### A comparison of band gap, density and volume per atom across crystals that contain yttrium

Calculations with HSE06 in VASP provide the band gap, density and volume per atom of 12 crystals that contain yttrium, which are set out in the table below. Unlike the other columns, the mean atomic mass is not calculated but simply follows from the formula of each crystal.

<table>
<tr><th>crystal</th><th>structure</th><th>mean atomic mass (u)</th><th>band gap (eV)</th><th>density (g/cm³)</th><th>volume per atom (Å³)</th></tr>
<tr><td>LaYSi2O7</td><td>C2/c</td><td>36.00</td><td>6.39</td><td>4.318</td><td>13.844</td></tr>
<tr><td>LaYAl2O6</td><td>P4/mmm</td><td>37.78</td><td>4.62</td><td>6.062</td><td>10.348</td></tr>
<tr><td>Y2AlCu3O6</td><td>C2/m</td><td>40.95</td><td>3.61</td><td>5.086</td><td>13.371</td></tr>
<tr><td>YSc2InN4</td><td>P4mm</td><td>43.71</td><td>1.41</td><td>5.801</td><td>12.512</td></tr>
<tr><td>YCuO2</td><td>R-3m</td><td>46.11</td><td>3.98</td><td>4.995</td><td>15.328</td></tr>
<tr><td>Y2CuAgO4</td><td>P-6m2</td><td>51.65</td><td>3.44</td><td>5.392</td><td>15.908</td></tr>
<tr><td>YO</td><td>rock salt</td><td>52.45</td><td>0.00</td><td>6.406</td><td>13.597</td></tr>
<tr><td>YS</td><td>rock salt</td><td>60.48</td><td>0.00</td><td>4.836</td><td>20.767</td></tr>
<tr><td>YCu3Bi2O6</td><td>C2/m</td><td>66.12</td><td>2.86</td><td>6.660</td><td>16.486</td></tr>
<tr><td>YInS2</td><td>R3m</td><td>66.96</td><td>1.58</td><td>4.287</td><td>25.935</td></tr>
<tr><td>YBiO3</td><td>P-3m1</td><td>69.18</td><td>3.21</td><td>8.007</td><td>14.346</td></tr>
<tr><td>LiYRhSb</td><td>F-43m</td><td>80.13</td><td>1.08</td><td>7.446</td><td>17.870</td></tr>
</table>

The mean atomic mass and the volume per atom broadly move together in this set, so that crystals with a higher mean atomic mass mostly show a larger volume per atom as well. The comparison between YSc2InN4 and LaYSi2O7 does not fit this picture. The mean atomic mass of YSc2InN4 is 43.71 u, higher than the 36.00 u of LaYSi2O7, but the volume per atom of YSc2InN4 is smaller, at 12.512 Å³ compared with 13.844 Å³. Of all the crystals listed, YInS2 shows the largest volume per atom (25.935 Å³), while the smallest volume per atom belongs to LaYAl2O6 (10.348 Å³).